## Properties of crystals that contain lutetium: effective hole mass, band gap and volume per atom

The following entries cover 9 crystals that contain lutetium. Their effective hole mass, band gap and volume per atom are calculated values, obtained with HSE06 in the unnamed plane-wave code. Unlike the other columns, the mean atomic mass comes from the formula rather than from the calculations. Calculations of this kind do not show whether all of these crystals can be made, and some exist only on paper.

```
crystal,structure,hole mass (mₑ),band gap (eV),volume per atom (Å³),mean atomic mass (u)
Lu2TaN3O,Immm,0.28,1.212,13.175,84.1
La3LuAl4O12,Im-3m,0.81,4.828,10.518,44.6
LaLuAl2O6,P4/mmm,0.78,4.726,10.266,46.4
LuSiO,R-3m,0.62,1.289,16.352,73.0
LaLu3Al4O12,Im-3m,0.75,4.724,10.015,48.2
LuTaO4,Cmc2_1,1.87,5.182,13.094,70.0
LuNbO4,I4_1/a,2.02,5.490,11.934,55.3
LuAlO3,cubic perovskite,0.72,4.671,9.765,50.0
LuGaO3,R-3c,1.12,5.597,10.757,58.5
```

There is a general tendency for the band gap to be larger in crystals with a larger effective hole mass. The tendency does not hold for LuTaO4 and LuGaO3. With an effective hole mass of 1.87 mₑ, LuTaO4 exceeds LuGaO3 (1.12 mₑ), while its band gap of 5.182 eV is smaller than the 5.597 eV of LuGaO3. Of the crystals listed, LuNbO4 has the largest effective hole mass, at 2.02 mₑ, and Lu2TaN3O the smallest, at 0.28 mₑ.